Young's modulus, longitudinal speed of sound, mean nearest-neighbour distance and Debye temperature for crystals that contain titanium

Calculated values of Young's modulus, longitudinal speed of sound, mean nearest-neighbour distance and Debye temperature for 14 crystals that contain titanium follow. Method: rigid-ion Morse. Program: LAMMPS. Calculations of this kind say nothing about synthesis. Some of the crystals listed exist only on paper.

\begin{tabular}{lrrrrr}
\hline
crystal & structure & Young's modulus (GPa) & longitudinal speed of sound (km/s) & mean nearest-neighbour distance (Å) & elastic Debye temperature (K) \\
\hline
TiSiO4 & Pmc2\_1 & 63.1 & 5.61 & 1.66 & 467.3 \\
Ba3Ti2SnO9 & P4/mmm & 228.8 & 6.60 & 2.17 & 525.1 \\
BaSc2TiO6 & Imm2 & 159.0 & 6.74 & 2.01 & 506.3 \\
Ba2ZrTiO6 & Fm-3m & 228.1 & 6.84 & 2.18 & 527.1 \\
TiMnNiO4 & Imma & 186.0 & 7.17 & 1.90 & 575.6 \\
TiSnO4 & I-4m2 & 197.3 & 7.33 & 1.97 & 549.0 \\
MgTiSnO5 & Cmc2\_1 & 192.3 & 7.48 & 1.93 & 580.1 \\
Mg2Ti3SnO10 & Cm & 192.7 & 7.96 & 1.91 & 619.5 \\
MgTi2NiO6 & R3 & 209.7 & 7.99 & 1.93 & 655.2 \\
Mg2ZrTi3O10 & Cm & 188.6 & 8.29 & 1.92 & 632.5 \\
Sc2Ti2O7 & Fd-3m & 208.6 & 8.46 & 1.98 & 661.7 \\
Ti2GeSnO8 & P-1 & 339.2 & 8.74 & 1.93 & 749.9 \\
TiO2 & Pbcn & 287.0 & 9.34 & 1.91 & 779.8 \\
TiO2 & P4\_2/mnm & 331.0 & 9.76 & 1.96 & 844.3 \\
\hline
\end{tabular}

In most cases, the Debye temperature is higher where the longitudinal speed of sound is higher. BaSc2TiO6 runs against this: its longitudinal speed of sound is higher than that of Ba3Ti2SnO9 (6.74 km/s against 6.60 km/s), yet its Debye temperature is lower (506.3 K against 525.1 K).

The highest Debye temperature belongs to TiO2 (P4_2/mnm), at 844.3 K. The lowest Debye temperature belongs to TiSiO4, at 467.3 K. The 3 crystals that contain barium have a mean Debye temperature of 519.5 K, the others one of 646.8 K.